## Data on crystals of four elements: formation energy and volume per atom

The table below gives the formation energy and volume per atom of 16 crystals of four elements, calculated with PBE in VASP. The mean atomic mass requires no calculation, being determined by the formula. With PBE, calculated volumes are generally slightly above the measured values, so the densities come out slightly low.

```
crystal,structure,mean atomic mass (u),formation energy (eV/atom),volume per atom (Å³)
Rb6NiHgBi4,Pmmn,134,-0.232,46.47
Sr5SbP2O12,P2/m,41,-2.325,12.80
Ti3WSi5Ge3,P2,57,-0.387,14.70
Ta2Nb2MoC5,Imm2,70,-0.484,11.08
AlGa3In2Sb6,Cm,100,-0.131,32.19
VCo3Si3Ge,R3,48,-0.372,12.05
Ni3Cu2AgSn2,Pmm2,81,-0.031,14.51
ZrHfNbN3,P3m1,67,-1.517,11.52
V8RuSi2Sn4,I-42m,69,-0.146,15.99
ScAlN2O8,C2,19,-1.144,11.10
Ta2Mo2CN3,P3m1,76,-0.628,10.69
InCo3AgBi,P-6m2,101,0.469,16.44
Hf2WSiO8,P2,58,-2.728,10.94
DyCr4Ga6Fe2,Immm,69,-0.130,14.66
TiPd3Si3Ge,Pm,66,-0.449,15.48
Mn7Ru8OsSn8,I4/mmm,97,0.124,18.02
```

The largest volume per atom in the table belongs to Rb6NiHgBi4, at 46.47 Å³, and the smallest to Ta2Mo2CN3, at 10.69 Å³. The volumes per atom and formation energies broadly rise together: crystals with a larger volume per atom mostly show a higher formation energy. The tendency does not hold for Rb6NiHgBi4 and Ni3Cu2AgSn2. Here the crystal with the larger volume per atom, Rb6NiHgBi4 (46.47 Å³ against 14.51 Å³), has the lower formation energy (-0.232 eV/atom against -0.031 eV/atom). ScAlN2O8 and Hf2WSiO8 have nearly the same volume per atom (11.10 Å³ and 10.94 Å³) but clearly different formation energies (-1.144 eV/atom and -2.728 eV/atom).